Computed defect formation energy, maximum shift of a host atom and gap between filled and empty levels for a set of oxygen interstitials

Each row of the table corresponds to one of 15 oxygen interstitials and gives its defect formation energy, maximum shift of a host atom and gap between filled and empty levels. The values were calculated with rVV10 using the unnamed code.

```
crystal     crystal structure                                                                     defect  defect formation energy (eV)  max. shift of a host atom (Å)  gap between filled and empty levels (eV)
AlGa2Te3                 C2/m                                           O interstitial, cell of 37 atoms                        -3.415                           0.50                                     0.911
ScGe2SbTe5               P3m1                                           O interstitial, cell of 37 atoms                        -2.145                           0.60                                     0.464
Ge3As2P                  C2/m                                           O interstitial, cell of 37 atoms                        -2.072                           0.15                                     0.311
Hf5Se9S                  P3m1                                           O interstitial, cell of 46 atoms                        -1.874                           2.61                                     0.263
W4Te7Se                    Cm                                           O interstitial, cell of 25 atoms                        -1.322                           0.09                                     0.663
GeBiSbTe4                R-3m                                           O interstitial, cell of 43 atoms                        -0.915                           0.51                                     0.457
GeSb2S4                   R3m                                           O interstitial, cell of 29 atoms                        -0.843                           1.08                                     0.385
CdPbSeS                   R3m                                           O interstitial, cell of 29 atoms                        -0.663                           0.65                                     1.016
GeBi3SbTe7               P3m1                                           O interstitial, cell of 37 atoms                        -0.619                           0.45                                     0.408
WMoTeSe3                   Cm                                           O interstitial, cell of 25 atoms                         0.126                           1.23                                     0.304
AlB5N6                     Cm                                           O interstitial, cell of 37 atoms                         0.305                           0.84                                     1.718
Mo2SBr2                  Cmcm                                           O interstitial, cell of 31 atoms                         0.442                           1.12                                     0.572
BN                        R3m                                           O interstitial, cell of 51 atoms                         1.570                           0.23                                     3.053
C                    P6_3/mmc                                           O interstitial, cell of 49 atoms                         1.606                           0.25                                     0.059
SnO                    Pmn2_1  O interstitial, +2.4% biaxial strain in the (010) plane, cell of 33 atoms                         1.706                           0.41                                     1.250
```

In this table, the gap between filled and empty levels and the maximum shift of a host atom show no clear relation to each other. The maximum shift of a host atom is largest for the O interstitial in Hf5Se9S, with 2.61 Å, and smallest for the O interstitial in W4Te7Se, with 0.09 Å. For the 4 crystals that contain sulfur, the mean maximum shift of a host atom comes to 1.36 Å, against 0.48 Å for the other entries.

All defects are neutral, and their energies refer to atoms exchanged with the pure elements.